## Crystals of space group R-3m, Debye temperature and elastic constant C12

The numbers in this table are calculated, not measured: Debye temperature and elastic constant C12 for 17 crystals of space group R-3m, from MEAM runs in LAMMPS.

```
crystal     elastic Debye temperature (K)  C12 (GPa)
Fe2CoNi2                           427.65      141.9
MnCo3                              336.21      152.8
MnFeCo3Ni3                         462.54      143.2
Cu4Pt                              301.68      139.0
Ni4Pd                              419.23      137.6
Fe4Ni                              375.81      139.3
CoCu                               408.79      147.2
NiCu4                              376.82      110.6
Cu3Pt2                             277.36      159.1
Mn2Fe3Co3                          424.65      142.5
CoNi3                              483.85      136.4
FePd                               308.51      161.7
CuAg                               293.89       87.2
MgAl                               407.52       32.3
AlNi                               476.17       75.2
Li                                 380.46       11.5
Mg                                 381.90       26.1
```

CoNi3 comes out with the highest Debye temperature, 483.85 K. The lowest Debye temperature belongs to Cu3Pt2, at 277.36 K. There is no obvious pattern linking elastic constant C12 to Debye temperature among these crystals. With Debye temperature values of 376.82 K and 380.46 K, NiCu4 and Li are almost level, yet their elastic constants C12 differ clearly (110.6 GPa against 11.5 GPa). The 7 crystals that contain nickel have a mean Debye temperature of 431.72 K. For the others the mean is 352.10 K.